For 10 crystals of space group I-42m, the table gives the minimum direct gaps as calculated with PBEsol in GPAW. The crystal structures had been relaxed with PBE beforehand. The mean atomic mass requires no calculation beyond the formula.

```
crystal,mean atomic mass (u),minimum direct gap (eV)
Cu2HgI4,119,0.55
Zr2HfTiS8,55,0.69
AgIO4,50,1.07
K2TiHgTe4,105,1.23
NaScSn2O6,40,1.50
LaLuSc2O6,50,3.42
Zr2HfTiO8,45,3.53
Zr3SnO8,43,3.63
LuYAl2O6,41,3.76
Zr3HfO8,48,4.16
```

The minimum direct gap tends to fall as the mean atomic mass rises. Zr3HfO8 and NaScSn2O6 run against this tendency. Zr3HfO8 has the higher mean atomic mass, 48 u against 40 u, but its minimum direct gap, 4.16 eV, is larger than the 1.50 eV of NaScSn2O6. In the table, Zr3HfO8 has the largest minimum direct gap, at 4.16 eV, and Cu2HgI4 has the smallest minimum direct gap, at 0.55 eV. Of the crystals in the table, 7 contain oxygen. Their mean minimum direct gap is 3.01 eV, against 0.82 eV for the remaining ones.